**Results for crystals that contain niobium: formation energy, volume per atom and maximum atomic spin moment**

Entries: 6 crystals that contain niobium. Columns: formation energy, volume per atom and maximum atomic spin moment, as calculated with PBE in VASP.

```
crystal             formation energy (eV/atom)  volume per atom (Å³)  max. spin moment of an atom (μB)
HfNbVO6 (Cm)                             -2.79                  12.5                              1.78
TaNbV2O8 (C2/m)                          -2.55                  11.2                              1.68
NbMnN (I-4m2)                            -0.52                  12.4                              2.86
Nb2VRh9 (P6_3/mmc)                       -0.46                  14.5                              0.00
Nb6CrAs4 (C2/m)                          -0.44                  17.1                              2.55
Ti2Nb4Fe7 (R-3m)                         -0.18                  13.9                              1.55
```

Of all entries, Ti2Nb4Fe7 has the highest formation energy at -0.18 eV/atom, while HfNbVO6 has the lowest at -2.79 eV/atom. The volume per atom and the formation energy tend to rise together, with some exceptions. Not every pair follows this. For HfNbVO6 the volume per atom is 12.5 Å³, for TaNbV2O8 it is 11.2 Å³, yet the formation energy of HfNbVO6, at -2.79 eV/atom, is lower than the -2.55 eV/atom of TaNbV2O8.